**Exercise: formation energy, Poisson's ratio and transverse speed of sound for a set of crystals that contain manganese**

The table below listed the formation energy, Poisson's ratio and transverse speed of sound of 9 crystals that contain manganese, all calculated with PET-OMat-S in UPET.

<table>
<tr><th>crystal</th><th>structure</th><th>formation energy (eV/atom)</th><th>Poisson's ratio</th><th>transverse speed of sound (km/s)</th></tr>
<tr><td>Mn4Al3</td><td>I4/mmm</td><td>-0.24</td><td>0.221</td><td>4.261</td></tr>
<tr><td>MnFe3Co4B4</td><td>Amm2</td><td>-0.28</td><td>0.247</td><td>4.005</td></tr>
<tr><td>VMn3Fe4Co4Si4</td><td>P-43m</td><td>-0.43</td><td>0.292</td><td>3.696</td></tr>
<tr><td>MgMn6Al3As3</td><td>P-6m2</td><td>-0.20</td><td>0.227</td><td>3.476</td></tr>
<tr><td>Mn6FeNi</td><td>Pm-3</td><td>0.01</td><td>0.196</td><td>3.314</td></tr>
<tr><td>Mn3Fe13</td><td>P4/mmm</td><td>0.04</td><td>0.268</td><td>3.172</td></tr>
<tr><td>MnFeNi2</td><td>I4/mmm</td><td>-0.03</td><td>0.199</td><td>2.910</td></tr>
<tr><td>MnGa2Fe</td><td>P4/mmm</td><td>-0.10</td><td>0.290</td><td>2.466</td></tr>
<tr><td>MnNi2Sb</td><td>Pm-3m</td><td>-0.01</td><td>0.398</td><td>1.763</td></tr>
</table>

As a rule, though not without exceptions, the crystals with the higher formation energy were those with the lower transverse speed of sound. One exception was Mn6FeNi. Its formation energy of 0.01 eV/atom was higher than the -0.10 eV/atom of MnGa2Fe, but its transverse speed of sound of 3.314 km/s was higher than the 2.466 km/s of MnGa2Fe.